### Calculated band gaps: crystals that contain gallium

For 8 crystals that contain gallium, we calculated the band gaps with LDA (VWN), using FLEUR. The results are collected in the table. For the structure relaxation, PBEsol was used, which is not the method behind the values shown here. Unlike the other columns, the mean atomic mass comes straight from the formula and not from the calculations.

\begin{tabular}{lrrr}
\hline
crystal & structure & band gap (eV) & mean atomic mass (u) \\
\hline
LuGaO3 & R3c & 3.38 & 58.5 \\
AlGaCu2O4 & P-3m1 & 1.40 & 36.0 \\
AlGaInP3 & P3m1 & 0.97 & 50.7 \\
GaInP2 & P-4m2 & 0.79 & 61.6 \\
GaAgO2 & P6\_3/mmc & 0.70 & 52.4 \\
Al3GaSb4 & P-43m & 0.37 & 79.7 \\
Zn2GaInNi4 & Pmmm & 0.00 & 68.8 \\
GdGa8Ru4 & I4/mmm & 0.00 & 86.1 \\
\hline
\end{tabular}

If you split the table into the 3 crystals that contain oxygen and the rest, the mean band gap is 1.83 eV for the first group and 0.43 eV for the second. As a tendency, a crystal with a higher mean atomic mass has a smaller band gap. LuGaO3 and AlGaInP3 go against this tendency. The mean atomic mass is 58.5 u for LuGaO3 and 50.7 u for AlGaInP3, so it is higher for LuGaO3, but the band gap of LuGaO3 is larger: 3.38 eV compared with 0.97 eV.